Table of volume per atom and formation energy for crystals that contain aluminium

Below are the volume per atom and formation energy of 14 crystals that contain aluminium. None of these numbers are measured. They come from PBEsol calculations done in VASP.

```
crystal       structure  volume per atom (Å³)  formation energy (eV/atom)
AlIn5As6          P-4m2                 27.28                      −0.225
Sc2Al2GaAs5        Imm2                 24.67                      −0.526
Al5GaAs6             Pm                 22.89                      −0.412
Al7Sb2P5            R3m                 22.76                      −0.373
Al2Ga4As5P         C222                 22.31                      −0.364
AlInCu2S4           I-4                 19.37                      −0.671
AlIn3SbN3           R3m                 17.87                       0.051
AlGa2InAs2N2       Pmm2                 17.29                      −0.188
Al2Co2CuRh        P-4m2                 14.85                       0.109
Al5Ni2             C2/m                 13.78                      −0.329
TiAlWC           P6_3mc                 13.17                      −0.517
AlIn4BN6           P3m1                 13.12                      −0.152
Al2CoRu         Heusler                 12.28                      −0.641
Al6PN5             P3m1                 11.74                      −1.190
```

The highest formation energy in the table belongs to Al2Co2CuRh (0.109 eV/atom), and the lowest to Al6PN5 (−1.190 eV/atom). For these crystals, knowing the formation energy does not help much in guessing the volume per atom. Sc2Al2GaAs5 and TiAlWC have nearly the same formation energy (−0.526 eV/atom and −0.517 eV/atom), but their volumes per atom differ clearly, at 24.67 Å³ and 13.17 Å³.